# Mean nearest-neighbour distance and minimum optical phonon frequency of crystals that contain tellurium

For 6 crystals that contain tellurium, the mean nearest-neighbour distance and minimum optical phonon frequency were calculated with AM05 using SIESTA, and the results are collected in the table below.

\begin{tabular}{lrrr}
\hline
crystal & structure & mean nearest-neighbour distance (Å) & min. optical phonon at Γ (cm⁻¹) \\
\hline
Zn5TeSe2S2 & I-4m2 & 2.43 & 41 \\
Rb2NiTe2 & Immm & 2.98 & 41 \\
Pb2TeSe & P3m1 & 3.03 & 29 \\
MgHg2Te3 & P3m1 & 2.84 & 21 \\
Sn3Te2Se & P-3m1 & 3.09 & 20 \\
Hg2TeSe & P3m1 & 2.74 & 17 \\
\hline
\end{tabular}

No clear relationship between the mean nearest-neighbour distance and the minimum optical phonon frequency emerges from this table. The mean nearest-neighbour distance ranges from 2.43 Å for Zn5TeSe2S2 up to 3.09 Å for Sn3Te2Se.